A table of Fermi velocity, volume per atom, degree of spin polarisation near the Fermi level and lattice parameter c for crystals of the WC type

What follows is a table of 9 crystals of the WC type with their Fermi velocity, volume per atom, degree of spin polarisation near the Fermi level and lattice parameter c, each value calculated with PBEsol in the unnamed code.

```
crystal  mean Fermi velocity (×10⁵ m/s)  volume per atom (Å³)  degree of spin polarisation (%)  c (Å)
CoPd                              3.430                 12.78                               73  4.191
CoPt                              3.762                 13.09                               62  4.210
CoAg                              3.046                 13.78                               73  4.481
TiAu                              2.294                 16.59                                6  4.542
AuIr                              3.234                 15.53                                4  4.709
ErV                               0.944                 18.76                               60  4.866
ErTa                              1.089                 21.12                               68  5.169
ErNb                              1.163                 21.34                               66  5.178
ErSc                              0.730                 26.36                               73  5.384
```

The volume per atom ranges from 12.78 Å³ for CoPd up to 26.36 Å³ for ErSc. The lattice parameter c and the volume per atom broadly go together here, so that a larger lattice parameter c usually comes with a larger volume per atom. AuIr and TiAu go against the trend. With a lattice parameter c of 4.709 Å, AuIr lies above TiAu at 4.542 Å, while its volume per atom is smaller, at 15.53 Å³ against 16.59 Å³. The series ErV 18.76 Å³, ErNb 21.34 Å³, ErTa 21.12 Å³, in which a single element is replaced by the next one down its group, shows the volume per atom going up at some steps and down at others. Averaged over the 4 crystals that contain erbium, the volume per atom is 21.89 Å³, compared with 14.35 Å³ for the rest.